Crystals of four elements and their calculated density of states near the Fermi level and maximum atomic spin moment

In this exercise we examine 8 crystals of four elements. The table reports their density of states near the Fermi level and maximum atomic spin moment, each calculated with BLYP as implemented in Quantum ESPRESSO. All structures entered the calculations in the form obtained from an earlier relaxation with PBEsol.

| crystal | structure | DOS within 0.2 eV of the Fermi level (states/eV per atom) | max. spin moment of an atom (μB) |
|---|---|---|---|
| MnCrSeS | P3m1 | 1.8 | 3.57 |
| FeCoCuPd | Pmmm | 0.8 | 2.92 |
| MnBiSeS | P3m1 | 0.8 | 2.73 |
| Fe3NiCuPt | Pm | 0.9 | 2.64 |
| CoNiBi2O6 | P4mm | 0.4 | 0.73 |
| CoNiSb2O6 | P4mm | 0.4 | 0.70 |
| Ba2TaRuO6 | Fm-3m | 0.4 | 0.58 |
| Zr2TiMoN4 | P3m1 | 0.7 | 0.00 |

A general tendency may be observed here: the higher the density of states near the Fermi level, the larger, as a rule, the maximum atomic spin moment. The tendency does not hold in every case. Compare Zr2TiMoN4 and CoNiBi2O6: the former has the higher density of states near the Fermi level (0.7 states/eV per atom against 0.4 states/eV per atom), but its maximum atomic spin moment is smaller (0.00 μB against 0.73 μB).